# Point defects in crystals that contain sulfur: calculated gap between filled and empty levels and maximum atomic spin moment

We calculated the gap between filled and empty levels and maximum atomic spin moment of 8 point defects in crystals that contain sulfur with LDA in VASP. The results are collected in the table below. All structures had first been relaxed with r2SCAN. The properties were then calculated with another method.

```
crystal      crystal structure                            defect  gap between filled and empty levels (eV)  max. spin moment of an atom (μB)
Mg2SeS                     R3m  H interstitial, cell of 33 atoms                                     0.357                             0.245
W2Mo2Se3S5                   –                    11.1% I, sheet                                     0.172                             0.501
CrCuS2                     R3m        Sn-doped, cell of 28 atoms                                     0.061                             2.730
SrAlGaS4                P4/nbm        Sn-doped, cell of 28 atoms                                     0.059                             0.191
NaCrS2                    R-3m      Cr vacancy, cell of 27 atoms                                     0.000                             2.565
ZnS                   wurtzite        Re-doped, cell of 48 atoms                                     0.000                             0.469
MgS                     P6_3mc        Cu-doped, cell of 32 atoms                                     0.000                             0.368
Na2H6SeSO10                 P1        Hg-doped, cell of 40 atoms                                     0.000                             0.392
```

The maximum atomic spin moment does not follow the gap between filled and empty levels in any clear way for these crystals. The maximum atomic spin moment is largest for Sn-doped CrCuS2, at 2.730 μB, and smallest for Sn-doped SrAlGaS4, at 0.191 μB.